Table of lattice parameter c, formation energy and maximum atomic spin moment for crystals of space group P6/m that contain boron

I calculated lattice parameter c, formation energy and maximum atomic spin moment for 14 crystals of space group P6/m that contain boron with PBE, using VASP. The results are collected in the table below.

| crystal | c (Å) | formation energy (eV/atom) | max. spin moment of an atom (μB) |
|---|---|---|---|
| Ta7Fe6B8 | 3.19 | -0.635 | 1.0 |
| NbV6Ru6B8 | 3.00 | -0.591 | 0.0 |
| Nb7Mn6B2C6 | 3.05 | -0.022 | 1.1 |
| Ta7Co6B8 | 3.29 | -0.627 | 0.3 |
| V7Ni6B8 | 3.10 | -0.550 | 0.0 |
| Ta7Mn6B2C6 | 3.03 | -0.075 | 0.8 |
| Ta7Fe6B2C6 | 3.02 | -0.084 | 0.8 |
| Nb7Co6B2C6 | 3.04 | -0.070 | 0.3 |
| V7Co6B2C6 | 2.83 | -0.112 | 2.1 |
| Zr6TaNi6B8 | 3.35 | -0.658 | 0.0 |
| Nb7Mn6B6C2 | 3.12 | -0.454 | 0.0 |
| Zr7Ni6B8 | 3.44 | -0.664 | 0.0 |
| NbCr6Ru6B8 | 2.96 | -0.325 | 0.7 |
| Nb7Mn6B8 | 3.15 | -0.560 | 0.1 |

In most cases a higher formation energy goes along with a smaller lattice parameter c. An exception is Nb7Mn6B2C6: its formation energy (-0.022 eV/atom) is higher than that of NbCr6Ru6B8 (-0.325 eV/atom), yet its lattice parameter c (3.05 Å) is larger than that of NbCr6Ru6B8 (2.96 Å).

Another exception concerns Nb7Co6B2C6 and NbV6Ru6B8: Nb7Co6B2C6 has the higher formation energy (-0.070 eV/atom against -0.591 eV/atom), yet its lattice parameter c is larger than that of NbV6Ru6B8 (3.04 Å against 3.00 Å). The largest lattice parameter c in the table belongs to Zr7Ni6B8 (3.44 Å), the smallest to V7Co6B2C6 (2.83 Å).